Computed density of states near the Fermi level and change in volume per atom for point defects in crystals that contain zirconium

Calculated values of density of states near the Fermi level and change in volume per atom are given below for 15 point defects in crystals that contain zirconium. All calculations were performed with PBEsol in the unnamed code.

```json
[
  {"crystal": "ZrTiCoSi2", "crystal structure": "I-4m2", "defect": "20% Ta", "DOS within 0.4 eV of the Fermi level (states/eV per atom)": 0.9, "change in volume (%)": 0.82},
  {"crystal": "Zr4Ta3VC4N4", "crystal structure": "P3m1", "defect": "W-doped, cell of 32 atoms", "DOS within 0.4 eV of the Fermi level (states/eV per atom)": 0.6, "change in volume (%)": -0.67},
  {"crystal": "ZrAg", "crystal structure": "P4/nmm", "defect": "Au-doped, cell of 32 atoms", "DOS within 0.4 eV of the Fermi level (states/eV per atom)": 0.5, "change in volume (%)": -0.03},
  {"crystal": "Zr2W2C3", "crystal structure": "R3m", "defect": "Fe-doped, cell of 28 atoms", "DOS within 0.4 eV of the Fermi level (states/eV per atom)": 0.4, "change in volume (%)": -0.68},
  {"crystal": "ZrHfTi2N4", "crystal structure": "C2/m", "defect": "Bi-doped, cell of 32 atoms", "DOS within 0.4 eV of the Fermi level (states/eV per atom)": 0.4, "change in volume (%)": 4.51},
  {"crystal": "Zr2HfTiN4", "crystal structure": "P2/m", "defect": "6.25% S", "DOS within 0.4 eV of the Fermi level (states/eV per atom)": 0.4, "change in volume (%)": 3.11},
  {"crystal": "ZrTiN2", "crystal structure": "P2/m", "defect": "O-doped, cell of 32 atoms", "DOS within 0.4 eV of the Fermi level (states/eV per atom)": 0.4, "change in volume (%)": 0.11},
  {"crystal": "ZrHf2Ti2N5", "crystal structure": "C2/m", "defect": "Mo-doped, cell of 30 atoms", "DOS within 0.4 eV of the Fermi level (states/eV per atom)": 0.4, "change in volume (%)": 0.22},
  {"crystal": "Zr3HfN4", "crystal structure": "Imm2", "defect": "12.5% Cl", "DOS within 0.4 eV of the Fermi level (states/eV per atom)": 0.3, "change in volume (%)": 5.67},
  {"crystal": "ZrTa5C6", "crystal structure": "P-3m1", "defect": "N-doped, cell of 48 atoms", "DOS within 0.4 eV of the Fermi level (states/eV per atom)": 0.3, "change in volume (%)": -0.13},
  {"crystal": "ZrHfN2", "crystal structure": "P4/mmm", "defect": "12.5% Pb, +1% biaxial strain in the (001) plane", "DOS within 0.4 eV of the Fermi level (states/eV per atom)": 0.3, "change in volume (%)": 1.11},
  {"crystal": "Zr3Hf2NbN6", "crystal structure": "P3m1", "defect": "11.1% Ta", "DOS within 0.4 eV of the Fermi level (states/eV per atom)": 0.3, "change in volume (%)": -0.69},
  {"crystal": "Zr2CN", "crystal structure": "R-3m", "defect": "O-doped, cell of 28 atoms", "DOS within 0.4 eV of the Fermi level (states/eV per atom)": 0.3, "change in volume (%)": 0.03},
  {"crystal": "YZrN2", "crystal structure": "R-3m", "defect": "Ti-doped, cell of 28 atoms", "DOS within 0.4 eV of the Fermi level (states/eV per atom)": 0.2, "change in volume (%)": -1.35},
  {"crystal": "ZrHf7CN7", "crystal structure": "Cm", "defect": "O-doped, cell of 32 atoms", "DOS within 0.4 eV of the Fermi level (states/eV per atom)": 0.2, "change in volume (%)": 0.02}
]
```

The change in volume per atom is largest for Zr3HfN4 with 12.5% Cl and smallest for Ti-doped YZrN2, with values of 5.67 % and −1.35 % respectively. Within this set, the change in volume per atom and the density of states near the Fermi level vary without a clear connection. The 7 crystals that contain hafnium have a mean change in volume per atom of 1.99 %, against −0.24 % for the remaining crystals.